### Computed density of states near the Fermi level and maximum zone-centre phonon frequency without LO shift across crystals that contain molybdenum

Using the unnamed code with r2SCAN, the density of states near the Fermi level and maximum zone-centre phonon frequency without LO shift were calculated for 14 crystals that contain molybdenum, and the table below gives the values.

| crystal | structure | DOS within 0.2 eV of the Fermi level (states/eV per atom) | max. phonon at Γ, no LO shift (cm⁻¹) |
|---|---|---|---|
| AlRu2Mo | Heusler | 0.91 | 317.79 |
| Al2Mo | I4/mmm | 0.86 | 315.98 |
| PtWMo2 | P4/mmm | 0.75 | 232.53 |
| Al6WMo | P4/mmm | 0.68 | 392.11 |
| Al3Mo | I4/mmm | 0.67 | 387.93 |
| TaMoC2 | P-3m1 | 0.56 | 646.64 |
| V2Mo | cubic Laves | 0.56 | 444.28 |
| ZrMo2 | cubic Laves | 0.51 | 323.39 |
| Ti2MoN3 | I4/mmm | 0.49 | 603.47 |
| Al2Mo | P4/mmm | 0.46 | 380.04 |
| BaMoO3 | cubic perovskite | 0.38 | 531.49 |
| Ta2MoN3 | P-6m2 | 0.37 | 605.18 |
| Ta3Mo3N4 | P4mm | 0.30 | 612.97 |
| GaMoO4 | Cmmm | 0.21 | 835.30 |

A tendency can be seen for the maximum zone-centre phonon frequency without LO shift to be lower in crystals whose density of states near the Fermi level is higher. An exception to the tendency is found in TaMoC2 and BaMoO3, where the density of states near the Fermi level is higher for TaMoC2 (0.56 states/eV per atom versus 0.38 states/eV per atom) while the maximum zone-centre phonon frequency without LO shift of TaMoC2 is higher (646.64 cm⁻¹ versus 531.49 cm⁻¹).